Listed are 11 point defects in crystals that contain indium with their change in volume per atom and distance to the site's neighbours, as calculated with PBE in the unnamed code.

\begin{tabular}{lrrrr}
\hline
crystal & crystal structure & defect & change in volume (\%) & mean distance to neighbours (Å) \\
\hline
GaInSbP & R3m & Ti-doped, cell of 28 atoms & -0.3 & 2.55 \\
GaInAsP & R3m & Si-doped, cell of 28 atoms & 0.6 & 2.52 \\
GaInTe2 & P4/mmm & 25\% Pb & 2.3 & 3.15 \\
Al4In4Sb3AsP4 & R3m & Cd-doped, cell of 32 atoms & -0.2 & 2.63 \\
AlGaInN3 & Cm & Ge-doped, cell of 36 atoms & -1.0 & 1.92 \\
In2AsP & R3m & S-doped, cell of 28 atoms & 0.4 & 2.68 \\
TiNbInC & P-6m2 & B-doped, cell of 32 atoms & 0.8 & 2.20 \\
AlIn3P3N & Amm2 & 25\% Ge & 0.5 & 2.36 \\
GaInCu2Te4 & I-4 & Sn-doped, cell of 32 atoms & 2.1 & 2.94 \\
Ga5In3Sb8 & Pm & Sn-doped, cell of 32 atoms & 2.0 & 2.91 \\
V2In2S3O3 & C2 & 16.7\% Cl & 2.0 & 2.83 \\
\hline
\end{tabular}

The largest distance to the site's neighbours, 3.15 Å, belongs to GaInTe2 with 25% Pb, the smallest, 1.92 Å, to Ge-doped AlGaInN3. Change in volume per atom and distance to the site's neighbours tend to rise together, a larger change in volume per atom mostly going with a larger distance to the site's neighbours. B-doped TiNbInC departs from this: its change in volume per atom is larger than that of Cd-doped Al4In4Sb3AsP4 (0.8 % against -0.2 %), yet its distance to the site's neighbours is smaller (2.20 Å against 2.63 Å). The comparison of Si-doped GaInAsP with S-doped In2AsP also runs counter to the tendency. The change in volume per atom of Si-doped GaInAsP is larger (0.6 % against 0.4 %), while its distance to the site's neighbours (2.52 Å) is smaller than that of S-doped In2AsP (2.68 Å).